## Crystals of three elements: density, formation energy and mean nearest-neighbour distance

This table covers 12 crystals of three elements. It gives their density, formation energy and mean nearest-neighbour distance, calculated with PBE+D3. The program was Quantum ESPRESSO 7.5.

```
crystal	structure	density (g/cm³)	formation energy (eV/atom)	mean nearest-neighbour distance (Å)
Mg2SnO4	spinel	4.77	-2.3282	2.0178
AlSbP2	R3m	3.43	-0.0785	2.4277
Ga2SbAs	P3m1	5.32	-0.2145	2.5287
Zn2SbI	P3m1	5.02	-0.2196	2.6403
Na2AuP	Cmcm	5.40	-0.4404	2.6474
MgCuSb	half-Heusler	5.98	-0.2775	2.6638
ZnCdTe2	P-4m2	5.70	-0.3984	2.7017
HgZnTe2	P-4m2	6.82	-0.2323	2.7041
CdCuSb	half-Heusler	7.96	0.0137	2.7226
Cd4HgTe5	Imm2	6.11	-0.3363	2.8311
K2AuP	Cmcm	4.55	-0.4456	2.8412
SrCuSb	half-Heusler	6.00	-0.5309	2.9059
```

CdCuSb has the highest formation energy in the table, 0.0137 eV/atom. Mg2SnO4 has the lowest formation energy, −2.3282 eV/atom. No consistent relation between the formation energy and the mean nearest-neighbour distance appears in this set.